# Effective hole mass, band gap and effective electron mass of crystals that contain tin, calculated values

We report the effective hole mass, band gap and effective electron mass of 7 crystals that contain tin. Each value was calculated with revPBE, as implemented in GPAW. The crystal structures had been relaxed with PBEsol before these calculations.

| crystal | structure | hole mass (mₑ) | band gap (eV) | electron mass (mₑ) |
|---|---|---|---|---|
| Ba3SnS5 | I4/mcm | 0.79 | 1.7 | 0.707 |
| Si4GeSnN8 | Pm | 1.21 | 2.8 | 0.451 |
| Ge2SnC3 | Cc | 0.31 | 1.4 | 0.319 |
| SiSn3O8 | Immm | 1.43 | 1.6 | 0.227 |
| Zn2GeSnO6 | R3 | 2.73 | 1.4 | 0.197 |
| SiSn3O8 | R-3 | 2.25 | 1.4 | 0.183 |
| Si5Sn3 | P-43m | 0.16 | 0.6 | 0.176 |

Where the effective electron mass is larger, the band gap is usually larger too. Compared with Si4GeSnN8, Ba3SnS5 has a larger effective electron mass (0.707 mₑ against 0.451 mₑ) but a smaller band gap (1.7 eV against 2.8 eV), contrary to the trend. The band gap spans from 0.6 eV for Si5Sn3 to 2.8 eV for Si4GeSnN8.